A table of minimum direct gap, ionisation energy and electron affinity for films with (10-10) faces

I calculated the minimum direct gap, ionisation energy and electron affinity of 10 films with (10-10) faces with PBE0@PBE, using GPAW 26.7.0, and the values are collected below. The calculations start from structures previously relaxed with PBEsol.

| crystal | crystal structure | film | minimum direct gap (eV) | ionisation energy (eV) | electron affinity (eV) |
|---|---|---|---|---|---|
| MgS(10-10) | P6_3mc | 6.9 Å | 4.9 | 7.33 | 2.52 |
| SiC(10-10) | wurtzite | 13.3 Å, H-capped | 4.6 | 5.90 | 1.69 |
| AlInO3(10-10) | P6_3/mmc | 8.5 Å | 3.9 | 7.37 | 3.62 |
| CdS(10-10) | wurtzite | 3.6 Å | 3.7 | 6.73 | 3.07 |
| Zn2SeS(10-10) | P6_3mc | 13.4 Å | 3.4 | 6.61 | 3.22 |
| AlP(10-10) | wurtzite | 16.7 Å | 3.4 | 6.51 | 3.30 |
| GaP(10-10) | wurtzite | 13.3 Å | 2.9 | 5.98 | 3.27 |
| GaAs(10-10) | wurtzite | 13.9 Å | 2.1 | 5.57 | 3.45 |
| Ga2SbP(10-10) | – | 8 Å, P at the surface | 2.0 | 6.00 | 4.09 |
| GaSb(10-10) | – | 8 Å, Sb at the surface | 1.9 | 5.16 | 3.42 |

Of all entries, AlInO3(10-10) shows the highest ionisation energy, at 7.37 eV, while the lowest ionisation energy belongs to GaSb(10-10), at 5.16 eV. As a tendency, I see a larger minimum direct gap in the crystals whose ionisation energy is higher. Compared with SiC(10-10), Zn2SeS(10-10) has a higher ionisation energy (6.61 eV against 5.90 eV) and still a minimum direct gap that is smaller (3.4 eV against 4.6 eV).